## Calculated values: distance to the site's neighbours and change in volume per atom of point defects in crystals that contain niobium

This table gives calculated distance to the site's neighbours and change in volume per atom for 10 point defects in crystals that contain niobium. The calculations used PET-MAD-S 1.6 and were run in UPET.

```
crystal,crystal structure,defect,mean distance to neighbours (Å),change in volume (%)
TaNbN,P3m1,"W-doped, cell of 27 atoms",2.1857,-0.684
Nb3Pt,Pm-3n,12.5% Ni,2.8356,-0.630
NbTl3Se2S2,Fmm2,"12.5% P, −2.4% biaxial strain in the (001) plane",2.3253,-0.479
TaNbAl6,P4/mmm,16.7% Zn,2.7965,-0.363
Nb3Al,Pm-3n,12.5% Zn,2.8992,-0.284
HfNbAlC,P-3m1,"Ge-doped, cell of 32 atoms",3.0410,-0.260
TaNbC2,P-3m1,6.25% O,2.2199,-0.134
HfNbN2,P-6m2,11.1% Ta,2.1989,-0.076
Nb2AsP,Cm,8.33% Hf,2.6305,0.860
Nb2Si3C5,Imm2,20% B,2.1011,3.227
```

Knowing the change in volume per atom of a crystal in this table gives little indication of its distance to the site's neighbours. Taken as a group, the 3 crystals that contain aluminium average 2.9122 Å in distance to the site's neighbours. The others average 2.3567 Å.